# Table of effective hole mass and band gap for crystals that contain germanium

For 15 crystals that contain germanium, the effective hole mass and band gap were calculated with r2SCAN+rVV10 using VASP 6.6.1, and the results are collected in the table below. These calculations start from structures that had already been relaxed with r2SCAN. Unlike the other columns, the mean atomic mass requires no calculation, as it is fixed by the formula.

| crystal | hole mass (mₑ) | mean atomic mass (u) | band gap (eV) |
|---|---|---|---|
| ZrSi2GeO8 (P3m1) | 2.0 | 29.0 | 4.65 |
| ZrHfGe2O8 (Cm) | 2.4 | 45.2 | 4.20 |
| Hf2GeSnO8 (P2) | 1.8 | 56.4 | 3.69 |
| Si2GeSnO8 (Immm) | 1.3 | 31.3 | 3.33 |
| HfGeO4 (P2_1/c) | 1.8 | 52.5 | 3.28 |
| ZrGeO4 (P2_1/c) | 1.9 | 38.0 | 3.14 |
| ZrHfGeO6 (P3m1) | 1.0 | 48.7 | 2.66 |
| SiGe2SnO8 (Pm) | 1.4 | 35.0 | 2.57 |
| HfSiGe2O8 (Pm) | 1.5 | 40.0 | 2.52 |
| Si2GeN4 (Imma) | 0.7 | 26.4 | 2.45 |
| Cd2GeSnAsP3 (P1) | 0.1 | 73.0 | 0.73 |
| ZrGeTe4 (Cmc2_1) | 0.4 | 112.4 | 0.56 |
| Zr2NiPtGe2 (P-4m2) | 0.5 | 96.9 | 0.49 |
| Si3Ge5SnPb (P1) | 0.1 | 77.3 | 0.47 |
| Ti2NiPtGe2 (P-4m2) | 0.7 | 82.5 | 0.42 |

As a rule, though not in every case, the band gap is larger where the effective hole mass is larger. Ti2NiPtGe2 and Cd2GeSnAsP3 go against this tendency. Ti2NiPtGe2 has the larger effective hole mass (0.7 mₑ against 0.1 mₑ), yet its band gap is smaller (0.42 eV against 0.73 eV). Another such case is ZrGeO4. Its effective hole mass is larger than that of Si2GeSnO8 (1.9 mₑ and 1.3 mₑ respectively), yet its band gap is smaller (3.14 eV as opposed to 3.33 eV). For the 9 entries that contain oxygen, the mean effective hole mass comes to 1.7 mₑ. For all other entries it is 0.4 mₑ.

The calculations cannot confirm that all of these crystals can be made. Some have so far been described only on paper.